### Computed mean nearest-neighbour distance, net spin moment per atom and density for crystals of three elements

Calculations with PBE in the unnamed code yield the mean nearest-neighbour distance, net spin moment per atom and density of the 14 crystals of three elements in the table. Unlike the other columns, the mean atomic mass is fixed by the formula alone.

| crystal | mean nearest-neighbour distance (Å) | net moment per atom (μB) | density (g/cm³) | mean atomic mass (u) |
|---|---|---|---|---|
| Cu2AgF4 (Cmmm) | 2.0409 | 0.1 | 4.9 | 44.4 |
| DyPtBi (half-Heusler) | 2.9352 | 1.6 | 12.1 | 188.9 |
| Fe2CoNi (Cm) | 2.4834 | 1.9 | 8.4 | 57.3 |
| MnPd2Sb (Pm-3m) | 2.7360 | 1.1 | 9.4 | 97.4 |
| RuBiO3 (R3m) | 2.0654 | 0.2 | 8.8 | 71.6 |
| Fe2Co2Ni (R3m) | 2.4878 | 1.8 | 8.5 | 57.6 |
| Ti2GeO4 (spinel) | 2.0861 | 0.2 | 4.5 | 33.2 |
| FeSbO3 (R3c) | 1.9533 | 0.0 | 5.6 | 45.1 |
| InCo2Sb (P2_1) | 2.4820 | 0.4 | 8.8 | 88.6 |
| In2CuO4 (spinel) | 2.0953 | 0.1 | 6.4 | 51.0 |
| MnNi6Pt (P4/mmm) | 2.5312 | 0.9 | 10.6 | 75.3 |
| K2MnS2 (Ibam) | 2.7416 | 1.0 | 2.4 | 39.5 |
| MnRh2O4 (spinel) | 2.0520 | 0.0 | 6.6 | 46.4 |
| Cs2MnS2 (Ibam) | 2.8964 | 1.0 | 3.8 | 77.0 |

Although the mean nearest-neighbour distance of Fe2Co2Ni (2.4878 Å) is close to that of InCo2Sb (2.4820 Å), their net spin moment per atom differs clearly: 1.8 μB against 0.4 μB. On the whole, the net spin moment per atom rises with the mean nearest-neighbour distance, though not in every case. A counterexample is Cs2MnS2, whose mean nearest-neighbour distance of 2.8964 Å is larger than the 2.4834 Å of Fe2CoNi, while its net spin moment per atom, 1.0 μB, is smaller than the 1.9 μB found for Fe2CoNi. Among the crystals, 3 contain nickel. Their mean net spin moment per atom is 1.5 μB, that of the others 0.5 μB.